Band gap, density and mean nearest-neighbour distance of crystals that contain caesium

Here we compare 14 crystals that contain caesium. For each one the table gives the band gap, density and mean nearest-neighbour distance. The values come from WC calculations in Quantum ESPRESSO 7.5.

| crystal | structure | band gap (eV) | density (g/cm³) | mean nearest-neighbour distance (Å) |
|---|---|---|---|---|
| CsK2P | Heusler | 1.25 | 3.1 | 3.4860 |
| CsK2Sb | Heusler | 1.06 | 3.5 | 3.7046 |
| CsBr | rock salt | 4.42 | 3.8 | 3.6078 |
| Cs2LaAgCl6 | Fm-3m | 3.61 | 3.8 | 2.9161 |
| CsI | rock salt | 3.97 | 3.8 | 3.8328 |
| CsCaF3 | cubic perovskite | 7.11 | 4.2 | 2.4334 |
| CsK2Bi | Heusler | 0.49 | 4.2 | 3.7718 |
| Cs2O | R-3m | 0.88 | 4.4 | 2.8107 |
| Cs2KAgF6 | Fm-3m | 0.00 | 4.5 | 2.3611 |
| Cs2RbAgF6 | Fm-3m | 0.00 | 4.6 | 2.3831 |
| CsAlO2 | Fd-3m | 4.37 | 4.8 | 2.1610 |
| CsF | rock salt | 5.47 | 4.8 | 2.9790 |
| Cs2NaAgF6 | Fm-3m | 0.00 | 4.9 | 2.3244 |
| Cs2TaNbO6 | Fm-3m | 1.54 | 7.7 | 2.2157 |

The density and the mean nearest-neighbour distance tend to move in opposite directions. A higher density usually goes with a smaller mean nearest-neighbour distance. An exception is CsI against CsK2P. Its density is higher (3.8 g/cm³ against 3.1 g/cm³), yet its mean nearest-neighbour distance is larger (3.8328 Å against 3.4860 Å). The density ranges from 3.1 g/cm³ for CsK2P to 7.7 g/cm³ for Cs2TaNbO6.